Calculated band gaps of crystals of space group P3m1 that contain sulfur

This table holds calculated band gaps for 12 crystals of space group P3m1 that contain sulfur. The calculations used PBE+D3(BJ) and were run in VASP. Relaxation of the structures was done earlier with PBEsol, not with the method used here. The atomic mass column is taken from the formula. It was not calculated.

| crystal | band gap (eV) | mean atomic mass (u) |
|---|---|---|
| MgZn3S4 | 2.40 | 43.59 |
| Zn3BeSeS3 | 2.06 | 47.54 |
| MgCdS2 | 2.04 | 50.21 |
| MgZn2CdS4 | 1.92 | 49.46 |
| Zn3SeS2 | 1.64 | 56.54 |
| CdZnS2 | 1.46 | 60.48 |
| NaLiS2 | 1.22 | 23.51 |
| Sr3SiS | 0.62 | 64.60 |
| Zn4TeSeS2 | 0.45 | 66.53 |
| MgZn3TeS3 | 0.41 | 55.53 |
| CdHgTeS | 0.00 | 118.16 |
| ZnHgTeS | 0.00 | 106.41 |

Where the band gap is larger, the mean atomic mass is mostly lower. MgCdS2 and NaLiS2 go against this tendency. MgCdS2 has the larger band gap of the two (2.04 eV against 1.22 eV). Yet its mean atomic mass is higher: 50.21 u against 23.51 u. The mean band gap is 0.21 eV for crystals that contain tellurium, of which there are 4. For the rest it is 1.67 eV. These calculations do not tell us whether each crystal can be made. Some of them exist only on paper.